Longitudinal speed of sound and density of crystals of space group P2/m

We calculated longitudinal speed of sound and density for 7 crystals of space group P2/m. The method was PBEsol, and the program was the unnamed code.

<table>
<tr><th>crystal</th><th>longitudinal speed of sound (km/s)</th><th>density (g/cm³)</th></tr>
<tr><td>ZrHfMo2N4</td><td>7.627</td><td>9.97</td></tr>
<tr><td>NbWMo2</td><td>5.877</td><td>12.25</td></tr>
<tr><td>Ge4Te2SeS</td><td>4.563</td><td>5.96</td></tr>
<tr><td>LaVMo2</td><td>3.823</td><td>8.32</td></tr>
<tr><td>Cd4Te2SeS</td><td>3.759</td><td>7.08</td></tr>
<tr><td>Pb2SeS</td><td>3.496</td><td>8.07</td></tr>
<tr><td>Li2YSbTe4</td><td>3.393</td><td>5.55</td></tr>
</table>

Of all entries, NbWMo2 has the highest density (12.25 g/cm³). Li2YSbTe4 has the lowest (5.55 g/cm³). Where the longitudinal speed of sound is higher, the density is usually higher too. Ge4Te2SeS and Pb2SeS go against the tendency. The longitudinal speed of sound is higher for Ge4Te2SeS, at 4.563 km/s against 3.496 km/s. Its density is still lower, at 5.96 g/cm³ against 8.07 g/cm³. The mean density is 10.18 g/cm³ among the 3 crystals that contain molybdenum. It is 6.67 g/cm³ among the others.